## Crystals that contain calcium: band gap and effective hole mass

For 7 crystals that contain calcium, band gap and effective hole mass were computed with FLEUR at the PBE level and are collected below. Crystal structures were relaxed beforehand with PBEsol. Mean atomic mass is derived from composition, not from the calculations.

```
crystal    structure  band gap (eV)  mean atomic mass (u)  hole mass (mₑ)
CaMg2BiP        P3m1          0.643                 65.73           0.213
CaSnS2          R-3m          1.220                 55.73           0.299
CaBe2P2        P-3m1          0.714                 24.01           0.269
CaMgH4        I4_1md          3.166                 11.40           1.278
CaTe       rock salt          1.429                 83.84           0.314
CaCl2       fluorite          4.840                 36.99           0.924
Ca2ZrTiO6     P4/mmm          1.688                 31.52           1.527
```

The largest band gap in the table belongs to CaCl2 (4.840 eV), the smallest to CaMg2BiP (0.643 eV). In general, effective hole mass and band gap rise together in this set. Compared with CaCl2, Ca2ZrTiO6 has a larger effective hole mass (1.527 mₑ versus 0.924 mₑ) and yet a smaller band gap (1.688 eV versus 4.840 eV).

With PBE, calculated band gaps tend to fall below measured values.